## Table of density and volume per atom for crystals that contain sodium

In this round I calculated density and volume per atom for 12 crystals that contain sodium using MACE with MACE-MPA-0, and I list the values here. The mean atomic mass column is taken from the formulas and not from any of the runs.

| crystal | density (g/cm³) | mean atomic mass (u) | volume per atom (Å³) |
|---|---|---|---|
| Na2Si2O5 (I4_1/a) | 2.226 | 20.2 | 15.10 |
| NaSr2IO6 (Fm-3m) | 5.040 | 42.1 | 13.87 |
| NaLi2S3 (Amm2) | 1.886 | 22.2 | 19.52 |
| NaTlI2 (P4/mmm) | 5.440 | 120.3 | 36.72 |
| Na2HCl (R-3m) | 1.856 | 20.6 | 18.44 |
| NaTi2BiO6 (P4mm) | 5.188 | 42.4 | 13.56 |
| NaCuBrCl (R3m) | 3.517 | 50.5 | 23.83 |
| Cs2NaCrF6 (Fm-3m) | 4.275 | 45.5 | 17.67 |
| KNaLa2Sn4O12 (I4/mmm) | 6.100 | 50.3 | 13.70 |
| NaVS2 (R-3m) | 3.183 | 34.5 | 18.01 |
| NaLaO2 (I4_1/amd) | 4.851 | 48.5 | 16.59 |
| NaNbO3 (R3c) | 4.319 | 32.8 | 12.60 |

- The density ranges from 1.856 g/cm³ for Na2HCl to 6.100 g/cm³ for KNaLa2Sn4O12.
- As far as I can see, the density tends to follow the mean atomic mass: where the mean atomic mass is higher, the density is usually higher too.
- The trend fails for NaCuBrCl and NaSr2IO6. NaCuBrCl leads in mean atomic mass, 50.5 u to 42.1 u, and yet its density of 3.517 g/cm³ is lower than the 5.040 g/cm³ of NaSr2IO6.
- NaCuBrCl is less dense than NaSr2IO6 even though its atoms are heavier. The reason is that they take up more room: the volume per atom is 23.83 Å³ against 13.87 Å³. Since density is the mean atomic mass divided by the volume per atom, this accounts for the difference.
- I split the table: the mean density is 4.621 g/cm³ for the 6 crystals that contain oxygen and 3.360 g/cm³ for the remaining ones.
- NaCuBrCl and KNaLa2Sn4O12 have nearly the same mean atomic mass (50.5 u and 50.3 u), yet their density differs clearly, at 3.517 g/cm³ against 6.100 g/cm³.